## Results for crystals that contain zirconium: density, mean nearest-neighbour distance and formation energy

This section reports density, mean nearest-neighbour distance and formation energy of 16 crystals that contain zirconium, computed with PBEsol in VASP. The mean atomic mass requires no calculation beyond the formula of each crystal.

```
crystal      structure  density (g/cm³)  mean nearest-neighbour distance (Å)  formation energy (eV/atom)  mean atomic mass (u)
ZrHfCr2W2         Imm2            12.63                                2.706                       -0.09                123.56
ZrHf4C5           R-3m            11.67                                2.306                       -1.01                 86.52
ZrPdPb2         P4/nmm            11.58                                2.924                       -0.30                153.01
Zr2Hf3N5          R-3m            11.36                                2.241                       -1.98                 78.80
Zr4NiPt3Ge4        R3m             9.68                                2.592                       -0.97                108.28
ZrTaSiGe          Pmmm             9.11                                2.666                       -0.40                 93.22
ScZr2N3           Immm             6.44                                2.252                       -2.05                 44.90
ZrHfTiSiSe8        I-4             6.18                                2.447                       -0.87                 81.45
ZrTi2WSi4        I-4m2             6.09                                2.515                       -0.29                 60.39
SrZrO3            Cmcm             5.48                                2.186                       -3.41                 45.37
ZrPtSn3S7         I4mm             5.26                                2.450                       -0.48                 72.24
Zr3HfS8           Cmmm             5.04                                2.618                       -1.34                 59.05
ZrTi2CoSi4          Pm             5.00                                2.406                       -0.65                 44.78
ZrHfTi2S8         C222             4.12                                2.423                       -1.31                 51.83
ZrTiAl6           I4mm             3.84                                2.773                       -0.46                 37.62
ZrTiAl6         P4/nmm             3.84                                2.772                       -0.46                 37.62
```

With almost equal densities, 11.67 g/cm³ for ZrHf4C5 and 11.58 g/cm³ for ZrPdPb2, the two crystals differ clearly in mean atomic mass, at 86.52 u and 153.01 u. A higher density mostly goes with a higher mean atomic mass in this set.

ScZr2N3 and ZrPtSn3S7 do not follow this tendency. ScZr2N3 has the higher density (6.44 g/cm³ against 5.26 g/cm³), but its mean atomic mass (44.90 u) is lower than that of ZrPtSn3S7 (72.24 u). ZrPtSn3S7 is the less dense of the two although its atoms are heavier than those of ScZr2N3. The reason is its larger volume per atom, 22.83 Å³ against 11.58 Å³. Since density is mean atomic mass divided by volume per atom, this accounts for the difference.